Calculations with r2SCAN+rVV10 in VASP give the density and volume per atom of the 12 crystals of two elements listed below. The mean atomic mass is not a calculated result. It follows directly from the formula.

```
crystal    structure  density (g/cm³)  volume per atom (Å³)  mean atomic mass (u)
SnTe       rock salt            6.446                31.724                   123
SnSe2         I4/mcm            5.998                25.528                    92
PdBr2           R-3m            6.226                23.670                    89
HfS2            R-3m            5.500                24.417                    81
MgTe       NiAs type            4.852                25.996                    76
SnS             Cmcm            5.235                23.913                    75
GaAs     zinc blende            5.329                22.538                    72
SnO         wurtzite            5.675                19.709                    67
LiI           I4/mmm            3.542                31.370                    67
YN       zinc blende            4.703                18.169                    51
Si5Ge3         P-43m            3.548                20.960                    45
BAs            P-6m2            3.833                18.568                    43
```

The volume per atom and the mean atomic mass tend to rise together: a larger volume per atom usually comes with a higher mean atomic mass. Compare LiI with PdBr2: a larger volume per atom for LiI (31.370 Å³ against 23.670 Å³) comes with a lower mean atomic mass (67 u against 89 u). The volume per atom hardly separates SnTe from LiI (31.724 Å³ against 31.370 Å³). Their mean atomic masses, 123 u and 67 u, differ clearly.